### Survey of formation energy, volume per atom and density across crystals that contain hafnium

The table below gives the formation energy, volume per atom and density of 15 crystals that contain hafnium, calculated with PBEsol in VASP. The column for mean atomic mass follows from each formula alone and is independent of the calculations.

| crystal | structure | formation energy (eV/atom) | mean atomic mass (u) | volume per atom (Å³) | density (g/cm³) |
|---|---|---|---|---|---|
| Hf2NbGeO8 | C2/m | −2.750 | 54.2 | 10.2 | 8.8 |
| Sr3HfPb2O9 | Cmmm | −2.299 | 66.6 | 14.7 | 7.5 |
| CeHfN2 | P4/mmm | −1.649 | 86.7 | 13.4 | 10.7 |
| HfAg2PbS4 | C2/m | −0.704 | 91.2 | 22.0 | 6.9 |
| HfSnPb3O7 | I4mm | −1.875 | 85.9 | 14.7 | 9.7 |
| Mg4HfN4 | P-43m | −0.845 | 36.9 | 13.0 | 4.7 |
| ZrHf4Ta5Si6 | P3 | −0.656 | 117.4 | 16.9 | 11.5 |
| HfSi4GeSb8 | I-4 | 0.239 | 95.5 | 25.9 | 6.1 |
| HfRuPb2O6 | C2/m | −1.858 | 79.0 | 12.9 | 10.2 |
| HfSnS4 | I-4 | −0.736 | 70.9 | 27.7 | 4.3 |
| HfNb2Pb3O9 | Cmmm | −2.271 | 75.3 | 13.4 | 9.3 |
| Zr2HfGeO8 | C222 | −3.059 | 46.8 | 13.2 | 5.9 |
| HfTi3Si8 | Pmm2 | −0.665 | 45.6 | 14.4 | 5.2 |
| HfC | zinc blende | −0.293 | 95.3 | 15.6 | 10.2 |
| Hf5NbC4 | P-3m1 | −0.735 | 103.3 | 14.5 | 11.8 |

Of the crystals listed, Hf5NbC4 has the highest density, at 11.8 g/cm³, and HfSnS4 the lowest density, at 4.3 g/cm³. Crystals with a higher mean atomic mass tend, on the whole, to have a higher density as well. An exception is HfSi4GeSb8 compared with HfRuPb2O6: although the mean atomic mass of HfSi4GeSb8 is higher (95.5 u against 79.0 u), its density is lower (6.1 g/cm³ against 10.2 g/cm³). The less dense crystal is HfSi4GeSb8, even though its atoms are heavier than those of HfRuPb2O6. This is because they take up more space (25.9 Å³ per atom, compared with 12.9 Å³). Splitting the table, the 3 entries that contain niobium average 10.0 g/cm³ in density, compared with 7.7 g/cm³ for the others.